We calculate the elastic constant C44, volume per atom and density of 10 crystals that contain hafnium with PET-OMAD-S, using UPET 0.3.1, and collect the results in the table below.

```
crystal,C44 (GPa),volume per atom (Å³),density (g/cm³)
HfNbB4 (P6/mmm),229.49,9.389,9.27
Hf2AlC (R-3m),76.31,16.290,10.09
Hf3Sn3N8 (R-3m),62.32,13.155,9.05
HfTaWN3 (P3m1),187.26,10.551,15.35
Hf2NbC2N (I4mm),127.63,11.549,11.69
Hf3Be (P6_3/mmc),45.42,18.366,12.31
HfAgSn (P-62m),52.91,20.109,11.15
Hf2CdAg (P4mm),65.32,19.858,12.07
Hf2TiNbN4 (R3m),192.58,10.638,10.81
Zr2HfN3 (I4/mmm),107.05,11.638,9.58
```

The volume per atom and the elastic constant C44 mostly move in opposite directions: where the volume per atom is larger, the elastic constant C44 is usually lower. Hf2AlC and Hf3Sn3N8 go against the tendency. The volume per atom of Hf2AlC is larger (16.290 Å³, compared with 13.155 Å³), and still its elastic constant C44 is higher: 76.31 GPa compared with 62.32 GPa.